Calculations with PET-MAD-S 1.6 in UPET 0.3.1 gave the elastic constant C33 and lattice parameter c of 8 crystals of space group P422 shown in the table.

```
crystal     C33 (GPa)  c (Å)
TaNbTe8         79.29   6.90
CaAl4PbTe8      73.26   6.74
TaNbSe8        112.40   6.46
CaAl4PbSe8     105.05   6.19
TaNbS8         150.77   6.16
CaAl4PbS8      134.48   5.93
ZrHfGe2S8      180.65   5.64
ZrHfSi2S8      199.58   5.51
```

Lattice parameter c and elastic constant C33 tend to move in opposite directions across the table. TaNbTe8 and CaAl4PbTe8 do not follow this tendency. The lattice parameter c of TaNbTe8 is larger (6.90 Å vs. 6.74 Å), yet its elastic constant C33 is higher than that of CaAl4PbTe8 (79.29 GPa vs. 73.26 GPa).

Of all entries, TaNbTe8 has the largest lattice parameter c, at 6.90 Å, and ZrHfSi2S8 the smallest, at 5.51 Å. Crystals that contain sulfur (4 entries) have a mean lattice parameter c of 5.81 Å, the others one of 6.57 Å.